### Density of states near the Fermi level and work function of films that contain gold

Using CP2K 2026.2 with PBE, we computed the density of states near the Fermi level and work function of 6 films that contain gold. The table gives the values. The crystal structures had been relaxed with LDA before these calculations.

\begin{tabular}{lrrrr}
\hline
crystal & crystal structure & film & DOS within 0.2 eV of the Fermi level (states/eV per atom) & work function (eV) \\
\hline
AuSn(11-20) & NiAs type & 4.3 Å & 0.4 & 4.056 \\
Zr2Au(001) & I4/mmm & 22.8 Å & 0.8 & 4.075 \\
AgAuSn2(10-10) & P-3m1 & 7.4 Å & 0.6 & 4.155 \\
Ag3Au(001) & C2/m & 9.8 Å & 0.3 & 4.673 \\
InAu3(100) & Pmmn & 9.4 Å & 0.4 & 4.864 \\
Au2PtIr(11-20) & P-6m2 & 5.5 Å & 1.0 & 5.274 \\
\hline
\end{tabular}

Sorting the crystals by density of states near the Fermi level did not bring the work function into any clear order. The density of states near the Fermi level was highest for Au2PtIr(11-20) (1.0 states/eV per atom) and lowest for Ag3Au(001) (0.3 states/eV per atom).